For 14 crystals that contain oxygen, the electronic permittivity, minimum optical phonon frequency and band gap were calculated with PBEsol, using the unnamed plane-wave code. The table collects the results.

| crystal | structure | electronic relative permittivity | min. optical phonon at Γ (cm⁻¹) | band gap (eV) |
|---|---|---|---|---|
| SiO2 | P6_522 | 2.01 | -54 | 5.74 |
| TiGeO3 | P4mm | 6.29 | -108 | 1.55 |
| YTa3O9 | Pnma | 5.58 | 43 | 2.80 |
| Nb2O5 | Pbam | 4.43 | 55 | 2.55 |
| In2CdSiO6 | R-3 | 4.84 | 96 | 1.19 |
| Ba4Ta2O9 | P6_3/m | 3.94 | 38 | 4.14 |
| Ca2ZrHfO6 | P4/mmm | 4.61 | -174 | 3.42 |
| ZnGa2O4 | spinel | 4.25 | 127 | 2.50 |
| Sc2Si2O7 | P2_1/m | 3.78 | 143 | 4.64 |
| ScInO3 | R3c | 4.83 | 139 | 2.85 |
| Ba2SrO3 | Cmcm | 4.49 | 87 | 2.57 |
| Ba2YSbO6 | Fm-3m | 4.34 | -63 | 3.96 |
| SiO2 | Pbca | 3.43 | 204 | 5.72 |
| Ba2TiSnO6 | Fm-3m | 5.34 | 120 | 3.02 |

There is a tendency for the band gap to be smaller in crystals whose electronic permittivity is higher. Ba2TiSnO6 and ZnGa2O4 go against the tendency. With 5.34 against 4.25, the electronic permittivity of Ba2TiSnO6 is higher, while its band gap, 3.02 eV, is larger than that of ZnGa2O4, 2.50 eV.

Another exception: ScInO3 has a higher electronic permittivity than Nb2O5 (4.83 against 4.43), yet its band gap is larger, 2.85 eV compared with 2.55 eV. The electronic permittivity ranges from 2.01 for SiO2 (P6_522) to 6.29 for TiGeO3. The 4 crystals that contain silicon have a mean electronic permittivity of 3.51, the others one of 4.81.

Negative entries in the table denote imaginary phonon frequencies. Where they occur, the structure is not stable in the form given.